Computed values of maximum atomic spin moment and formation energy for crystals that contain vanadium

The 15 crystals that contain vanadium in the table below are compared by their maximum atomic spin moment and formation energy, which were computed with Quantum ESPRESSO at the PBEsol level. The mean atomic mass in the table is not a result of the calculations, since it follows directly from the chemical formula.

<table>
<tr><th>crystal</th><th>structure</th><th>max. spin moment of an atom (μB)</th><th>mean atomic mass (u)</th><th>formation energy (eV/atom)</th></tr>
<tr><td>VAlO3</td><td>R-3</td><td>1.5</td><td>25.18</td><td>-2.671</td></tr>
<tr><td>VWSe4</td><td>Cmmm</td><td>0.3</td><td>91.78</td><td>-0.341</td></tr>
<tr><td>TiVO4</td><td>Cmmm</td><td>0.7</td><td>27.13</td><td>-2.763</td></tr>
<tr><td>VFe7B4</td><td>Cmm2</td><td>1.8</td><td>40.42</td><td>-0.402</td></tr>
<tr><td>VCrO4</td><td>Cmcm</td><td>2.2</td><td>27.82</td><td>-2.235</td></tr>
<tr><td>TiNb2VSe8</td><td>Cm</td><td>1.1</td><td>76.37</td><td>-0.636</td></tr>
<tr><td>Hf2NbVO8</td><td>Cmm2</td><td>1.4</td><td>52.40</td><td>-3.048</td></tr>
<tr><td>TiNb2VS8</td><td>Cm</td><td>0.7</td><td>45.09</td><td>-0.926</td></tr>
<tr><td>VRh2Sn</td><td>I4/mmm</td><td>1.0</td><td>93.87</td><td>-0.437</td></tr>
<tr><td>VMnPb3O8</td><td>R3m</td><td>1.4</td><td>65.81</td><td>-1.655</td></tr>
<tr><td>V2ZnO4</td><td>I4_1/amd</td><td>1.3</td><td>33.04</td><td>-2.116</td></tr>
<tr><td>V2MnCo</td><td>P4/mmm</td><td>1.1</td><td>53.94</td><td>-0.187</td></tr>
<tr><td>TiNbV2O8</td><td>Cmmm</td><td>1.0</td><td>30.89</td><td>-2.678</td></tr>
<tr><td>VCuI2F</td><td>P2/m</td><td>1.9</td><td>77.46</td><td>-0.768</td></tr>
<tr><td>HfV2MoO8</td><td>P2</td><td>1.1</td><td>42.03</td><td>-2.512</td></tr>
</table>

The two ends of the range of maximum atomic spin moment are VCrO4, with the largest maximum atomic spin moment of 2.2 μB, and VWSe4, with the smallest maximum atomic spin moment of 0.3 μB. For these crystals, the maximum atomic spin moment and the mean atomic mass vary without any clear connection to each other. The mean maximum atomic spin moment of the other crystals is 1.4 μB, while the 4 that contain titanium reach a mean of 0.9 μB.